The table lists elastic constant C33, volume per atom and elastic constant C13 for 6 crystals that contain strontium, calculated with PBEsol in CP2K.

\begin{tabular}{lrrrr}
\hline
crystal & structure & C33 (GPa) & volume per atom (Å³) & C13 (GPa) \\
\hline
K5Sr2Bi3 & I4/mmm & 22.76 & 43.88 & 9 \\
SrAlSnH & P3m1 & 51.43 & 22.35 & 18 \\
SrPtSn3 & I4mm & 90.29 & 26.85 & 56 \\
SrAg2S2 & I4\_1/amd & 122.47 & 23.31 & 31 \\
SrPtSi3 & I4mm & 191.37 & 18.29 & 78 \\
Sr2TiPbO6 & P4/mmm & 274.17 & 13.84 & 68 \\
\hline
\end{tabular}

Sorting by elastic constant C33 roughly reverses the order by volume per atom: the higher the elastic constant C33, the smaller the volume per atom, on the whole. Compare SrPtSn3 with SrAlSnH: the elastic constant C33 of SrPtSn3 is higher at 90.29 GPa (against 51.43 GPa), but its volume per atom of 26.85 Å³ is larger than the 22.35 Å³ of SrAlSnH. The volume per atom is largest for K5Sr2Bi3, at 43.88 Å³, and smallest for Sr2TiPbO6, at 13.84 Å³.